Calculated values: Young's modulus, volume per atom and elastic constant C44 of crystals of space group Fm-3m that contain hydrogen

The table below lists Young's modulus, volume per atom and elastic constant C44 for 14 crystals of space group Fm-3m that contain hydrogen, calculated with PBEsol in VASP 6.6.1.

```json
[
  {"crystal": "Zn2FeH6", "Young's modulus (GPa)": 93.5, "volume per atom (Å³)": 6.525, "C44 (GPa)": 32.5},
  {"crystal": "Mg2FeH6", "Young's modulus (GPa)": 155.6, "volume per atom (Å³)": 7.066, "C44 (GPa)": 64.1},
  {"crystal": "Mg2RuH6", "Young's modulus (GPa)": 137.9, "volume per atom (Å³)": 7.874, "C44 (GPa)": 56.9},
  {"crystal": "Ca2FeH6", "Young's modulus (GPa)": 113.4, "volume per atom (Å³)": 9.248, "C44 (GPa)": 41.7},
  {"crystal": "Ca2RuH6", "Young's modulus (GPa)": 106.5, "volume per atom (Å³)": 10.041, "C44 (GPa)": 39.7},
  {"crystal": "Ca2OsH6", "Young's modulus (GPa)": 107.2, "volume per atom (Å³)": 10.177, "C44 (GPa)": 40.2},
  {"crystal": "LaH3", "Young's modulus (GPa)": 81.4, "volume per atom (Å³)": 10.381, "C44 (GPa)": 78.5},
  {"crystal": "Sr2FeH6", "Young's modulus (GPa)": 86.8, "volume per atom (Å³)": 11.010, "C44 (GPa)": 30.0},
  {"crystal": "Sr2RuH6", "Young's modulus (GPa)": 82.8, "volume per atom (Å³)": 11.834, "C44 (GPa)": 29.1},
  {"crystal": "Ba2RuH6", "Young's modulus (GPa)": 54.9, "volume per atom (Å³)": 13.839, "C44 (GPa)": 17.2},
  {"crystal": "Cs2LiAlH6", "Young's modulus (GPa)": 26.2, "volume per atom (Å³)": 14.334, "C44 (GPa)": 30.4},
  {"crystal": "Rb2PtH6", "Young's modulus (GPa)": 19.5, "volume per atom (Å³)": 16.613, "C44 (GPa)": 7.7},
  {"crystal": "ScBiH6", "Young's modulus (GPa)": 39.9, "volume per atom (Å³)": 16.614, "C44 (GPa)": 3.5},
  {"crystal": "Cs2CdPbH6", "Young's modulus (GPa)": 51.4, "volume per atom (Å³)": 16.991, "C44 (GPa)": 22.8}
]
```

The elastic constant C44 of LaH3 is the highest in the set (78.5 GPa), and that of ScBiH6 is the lowest (3.5 GPa). Crystals with a higher elastic constant C44 tend to have a smaller volume per atom, though not without exceptions. The tendency breaks for LaH3 and Zn2FeH6. Although the elastic constant C44 of LaH3 (78.5 GPa) is higher than that of Zn2FeH6 (32.5 GPa), the volume per atom of LaH3 (10.381 Å³) is larger than that of Zn2FeH6 (6.525 Å³).